The table below lists the defect formation energy, maximum shift of a host atom and outward shift of the neighbours of 12 point defects in crystals that contain antimony, as calculated with SevenNet-0 in SevenNet 0.13.0.

| crystal | crystal structure | defect | defect formation energy (eV) | max. shift of a host atom (Å) | mean outward shift of neighbours (Å) |
|---|---|---|---|---|---|
| InSb | wurtzite | In-on-Sb antisite, cell of 36 atoms | 0.5 | 0.02 | 0.00 |
| MgCuSb | half-Heusler | Mg vacancy, cell of 23 atoms | 1.1 | 0.04 | -0.03 |
| In3SbAsP | Pm | P-on-As antisite (site 2 of 2), cell of 24 atoms | 0.1 | 0.07 | -0.07 |
| AlIn4Sb3As2 | R3m | Sb-on-As antisite (next to 3 Al and 1 In), cell of 30 atoms | 0.2 | 0.13 | 0.12 |
| GaInSb2 | C2 | Ga-on-Sb antisite (next to 3 Ga and 1 In), cell of 36 atoms | 0.7 | 0.17 | -0.12 |
| La2CuAgSb4 | P-4m2 | Ag-on-Sb antisite (site 2 of 3), cell of 32 atoms | 0.5 | 0.17 | -0.03 |
| GaInSbP | Pmm2 | Ga-on-P antisite, −1.6% biaxial strain in the (001) plane, cell of 32 atoms | 0.9 | 0.18 | 0.07 |
| Mg14SiSb | P-6m2 | Mg vacancy (next to 12 Mg), cell of 31 atoms | 0.6 | 0.21 | -0.02 |
| In2Ni9Sb | P4/mmm | In-on-Ni antisite (site 4 of 4), cell of 48 atoms | 0.6 | 0.21 | 0.10 |
| AlGa4SbAs4 | Cm | Sb-on-Ga antisite (site 1 of 4), cell of 30 atoms | 1.3 | 0.26 | 0.21 |
| ZrCoSb | half-Heusler | Sb-on-Co antisite, cell of 24 atoms | 2.9 | 0.28 | 0.22 |
| BaSb2O6 | P-31m | Sb vacancy, cell of 26 atoms | 12.3 | 0.29 | 0.19 |

If the crystals are compared pairwise, the one with the larger outward shift of the neighbours mostly also has the larger maximum shift of a host atom. An exception to this is found in the In-on-Sb antisite in InSb and the Ga-on-Sb antisite in GaInSb2. The outward shift of the neighbours of the In-on-Sb antisite in InSb is larger (0.00 Å against -0.12 Å), yet its maximum shift of a host atom is smaller, at 0.02 Å compared with 0.17 Å. The same is observed for the Sb-on-As antisite in AlIn4Sb3As2 relative to the Mg vacancy in Mg14SiSb: with 0.12 Å against -0.02 Å, the outward shift of the neighbours of the Sb-on-As antisite in AlIn4Sb3As2 is larger, and yet its maximum shift of a host atom is smaller, at 0.13 Å compared with 0.21 Å. Of the crystals listed, the Sb-on-Co antisite in ZrCoSb has the largest outward shift of the neighbours (0.22 Å), while the Ga-on-Sb antisite in GaInSb2 has the smallest outward shift of the neighbours (-0.12 Å).